The following table gives the degree of spin polarisation near the Fermi level and net spin moment per atom of 14 crystals of space group Imm2, as calculated in VASP with PBEsol.

```
crystal	degree of spin polarisation (%)	net moment per atom (μB)
Zn2CuO3	54	0.1
HfVN2	15	0.2
LaSmPt2Rh2	75	1.0
Ni3Pt	77	0.6
CoNiPt	60	0.9
Ni2PdPt2	50	0.5
FeNiPd	58	1.2
Hf2Ti2VN5	6	0.0
Zn3Cu2O5	26	0.1
Nb2CrCN2	13	0.3
MnZn2Ge2	23	0.6
Co3Pd	69	1.4
Mn3FeNiPd3	61	2.0
Fe3NiB4	55	0.4
```

At the upper end of the net spin moment per atom values is Mn3FeNiPd3, with 2.0 μB. At the lower end is Hf2Ti2VN5, with 0.0 μB. The degree of spin polarisation near the Fermi level and the net spin moment per atom mostly move in the same direction. A crystal with a higher degree of spin polarisation near the Fermi level usually also has a larger net spin moment per atom. Compare Ni3Pt and FeNiPd: the degree of spin polarisation near the Fermi level is higher for Ni3Pt (77 % as opposed to 58 %), yet the net spin moment per atom of Ni3Pt is smaller, at 0.6 μB against 1.2 μB. CoNiPt and Mn3FeNiPd3 have nearly the same degree of spin polarisation near the Fermi level (60 % and 61 %), yet their values of net spin moment per atom differ clearly: 0.9 μB and 2.0 μB.